Table below has 11 sheets that contain iodine. Columns: energy above the bulk and layer spacing. All values calculated with PET-MAD-S 1.6+D3(BJ) in UPET 0.3.1.

| crystal | form | energy above the bulk (J/m²) | layer spacing (Å) |
|---|---|---|---|
| KYI2F2 | 3 layers | 0.7 | 10.80 |
| CuI | 5 layers | 0.3 | 6.34 |
| Be2PI | 2 layers | 0.3 | 6.66 |
| BiTeI | 2 layers | 0.3 | 7.02 |
| BiIO | 2 layers | 0.3 | 9.08 |
| ThTe2I2 | 2 layers | 0.2 | 7.40 |
| CaCdI4 | 3 layers | 0.2 | 6.95 |
| BiI3 | 2 layers | 0.2 | 6.94 |
| PbI2 | 3 layers | 0.2 | 7.04 |
| MgPb3I8 | 2 layers | 0.2 | 7.03 |
| LaI3 | 2 layers | 0.2 | 7.08 |

The layer spacing of KYI2F2 is the largest here, 10.80 Å. That of CuI is the smallest, 6.34 Å. Checked layer spacing against energy above the bulk. No clear relation in this set.